The lattice parameter c and formation energy of 7 crystals of space group P2/m that contain silicon are tabulated below. I obtained them from calculations with PBEsol, carried out in SIESTA 5.4.2.

| crystal | c (Å) | formation energy (eV/atom) |
|---|---|---|
| CuAu3Si4 | 6.56 | 0.13 |
| Hf4Si3Ge | 7.57 | −0.55 |
| Ti4Si3Ge | 7.56 | −0.60 |
| Zr4Si3Ge | 7.61 | −0.67 |
| Si2GeSnO8 | 8.87 | −2.11 |
| ZrSi2GeO8 | 8.93 | −2.57 |
| HfSi2GeO8 | 8.88 | −2.62 |

The data show an inverse link between lattice parameter c and formation energy, although some crystals may not follow it. Not every crystal fits. Compared with Ti4Si3Ge, Hf4Si3Ge has a larger lattice parameter c (7.57 Å versus 7.56 Å) but a higher formation energy (−0.55 eV/atom versus −0.60 eV/atom).

I split the table into the 3 crystals that contain oxygen and the remainder. The mean lattice parameter c is 8.89 Å in the first group and 7.33 Å in the second. The lattice parameter c ranges from 6.56 Å for CuAu3Si4 to 8.93 Å for ZrSi2GeO8. In Ti4Si3Ge 7.56 Å, Zr4Si3Ge 7.61 Å, Hf4Si3Ge 7.57 Å, where a single element is replaced by the next one down its group each time, the lattice parameter c neither rises nor falls all the way.